## Mean nearest-neighbour distance and minimum direct gap across films with (11-20) faces

For 6 films with (11-20) faces, r2SCAN calculations in the unnamed code yield the mean nearest-neighbour distance and minimum direct gap shown in the table.

```
crystal	crystal structure	film	mean nearest-neighbour distance (Å)	minimum direct gap (eV)
In4AsP3(11-20)	R3m	8.4 Å	2.5426	1.50
Ga2In2AsN3(11-20)	R3m	3.5 Å	1.9646	2.03
Mg2ZnCdO4(11-20)	P3m1	6.7 Å	1.9371	2.04
Zn3HgS4(11-20)	P3m1	9.6 Å	2.3144	2.05
AlInSbAs(11-20)	P3m1	4.3 Å	2.5054	2.03
Ga4InP5(11-20)	R3m	7.8 Å	2.3511	1.92
```

- The minimum direct gap ranges from 1.50 eV for In4AsP3(11-20) up to 2.05 eV for Zn3HgS4(11-20).
- The minimum direct gap and the mean nearest-neighbour distance mostly move in opposite directions across the table.
- One exception is Zn3HgS4(11-20) compared with Ga2In2AsN3(11-20). Its minimum direct gap is larger (2.05 eV against 2.03 eV), while its mean nearest-neighbour distance is larger (2.3144 Å against 1.9646 Å).
- Similar minimum direct gaps, 2.04 eV for Mg2ZnCdO4(11-20) and 2.03 eV for AlInSbAs(11-20), go with distinct mean nearest-neighbour distances, 1.9371 Å and 2.5054 Å.